Calculations with PBEsol in VASP 6.6.1 gave the change in volume per atom and density of states near the Fermi level shown below for 15 point defects in crystals that contain nickel.

| crystal | crystal structure | defect | change in volume (%) | DOS within 0.4 eV of the Fermi level (states/eV per atom) |
|---|---|---|---|---|
| NiBi | NiAs type | 12.5% Sb | -1.39 | 0.616 |
| Al6Ni3PtRu2 | P4/mmm | Fe-doped, cell of 48 atoms | -0.58 | 0.428 |
| Al3CoNiRu | P3m1 | Si-doped, cell of 36 atoms | -0.42 | 0.468 |
| AlNi | R-3m | 6.25% Co | -0.03 | 0.517 |
| AlNiCuMo | Pmmm | 25% Ga | 0.02 | 0.960 |
| LaNi5 | P6/mmm | 25% K | 0.13 | 1.165 |
| CoNi3B2 | Fmm2 | 25% Fe | 0.26 | 0.777 |
| Ni | fcc | Cu-doped, cell of 27 atoms | 0.32 | 1.494 |
| NiS | NiAs type | 16.7% P, −1.5% biaxial strain in the (0001) plane | 0.40 | 0.626 |
| Ni5Pt2 | R-3m | 20% Fe | 1.07 | 1.290 |
| MnFeCo3Ni3 | P4mm | 8.33% Ir | 1.35 | 1.176 |
| Al5Co2Ni2Ir | R3m | 5% Sn | 1.35 | 0.557 |
| Al4NiPt2Ir | Pmm2 | 6.25% Cd | 1.66 | 0.360 |
| In3Ni2 | P-3m1 | Au-doped, cell of 30 atoms | 1.89 | 0.329 |
| Fe3Co2Ni7 | Pmmm | 14.3% Au | 5.78 | 0.906 |

The change in volume per atom ranges from -1.39 % for NiBi with 12.5% Sb to 5.78 % for Fe3Co2Ni7 with 14.3% Au. Sorting by change in volume per atom gives no clear ordering of the density of states near the Fermi level.